**The gap between filled and empty levels, maximum shift of a host atom and outward shift of the neighbours of point defects in crystals that contain silicon**

We look at the gap between filled and empty levels, maximum shift of a host atom and outward shift of the neighbours of 9 point defects in crystals that contain silicon. The numbers are calculated, not measured. The method is PBEsol, and the program is GPAW 26.7.0.

```
crystal    crystal structure                                                                                defect  gap between filled and empty levels (eV)  max. shift of a host atom (Å)  mean outward shift of neighbours (Å)
Si2GeN4                   Cc                                             N vacancy (site 3 of 4), cell of 27 atoms                                      0.12                            0.2                                 -0.04
SnGeSiC               Pmn2_1                                                   Sn-on-Ge antisite, cell of 32 atoms                                      0.00                            0.1                                  0.11
Hf3Si3P8                  C2                                             P vacancy (site 4 of 4), cell of 27 atoms                                      0.00                            0.3                                  0.10
Si2Ge                   P3m1                                     Si-on-Ge antisite (site 2 of 4), cell of 36 atoms                                      0.40                            0.0                                 -0.04
Si5Sn                  I-4m2                                                   Si-on-Sn antisite, cell of 30 atoms                                      0.33                            0.2                                 -0.17
SiC3                     R3m  C vacancy (next to 4 C), −0.75% biaxial strain in the (0001) plane, cell of 27 atoms                                      0.00                            0.3                                  0.23
Si3Ge5Sn2               Imm2                                     Ge-on-Si antisite (site 1 of 2), cell of 30 atoms                                      0.04                            0.0                                  0.04
Si3Ge3N8                R-3m                                                   Si-on-Ge antisite, cell of 28 atoms                                      1.70                            0.1                                 -0.06
Si7Ge                    R3m                                     Ge-on-Si antisite (site 1 of 7), cell of 32 atoms                                      0.41                            0.0                                  0.03
```

Look at the gap between filled and empty levels and the outward shift of the neighbours side by side. Where the gap between filled and empty levels is larger, the outward shift of the neighbours is mostly smaller. One exception is the Ge-on-Si antisite in Si7Ge against the Si-on-Sn antisite in Si5Sn. The Ge-on-Si antisite in Si7Ge has the larger gap between filled and empty levels (0.41 eV against 0.33 eV). Yet its outward shift of the neighbours is larger: 0.03 Å against -0.17 Å.